The mean nearest-neighbour distance and density of 8 crystals that contain platinum, calculated at the PBEsol level with CP2K 2026.2, are listed in the table.

| crystal | mean nearest-neighbour distance (Å) | density (g/cm³) |
|---|---|---|
| Pt4GeSn (P-6m2) | 2.65 | 16.4 |
| PtRuSiGe (Pmn2_1) | 2.45 | 11.1 |
| PdPtSi2 (Pm) | 2.43 | 10.0 |
| Cu3Pt2 (P-3m1) | 2.47 | 12.9 |
| La2Pd3Pt3 (P-4m2) | 2.95 | 13.4 |
| CoPtW2 (Pmm2) | 2.67 | 18.4 |
| Ni3PtGe4 (Pm) | 2.38 | 9.6 |
| NaAgPtH4 (I-4m2) | 1.86 | 7.0 |

As a general tendency, crystals whose mean nearest-neighbour distance is larger also have a higher density. This tendency is not followed by La2Pd3Pt3 and Pt4GeSn. Although the mean nearest-neighbour distance of La2Pd3Pt3 is larger (2.95 Å against 2.65 Å), its density of 13.4 g/cm³ is lower than the 16.4 g/cm³ of Pt4GeSn.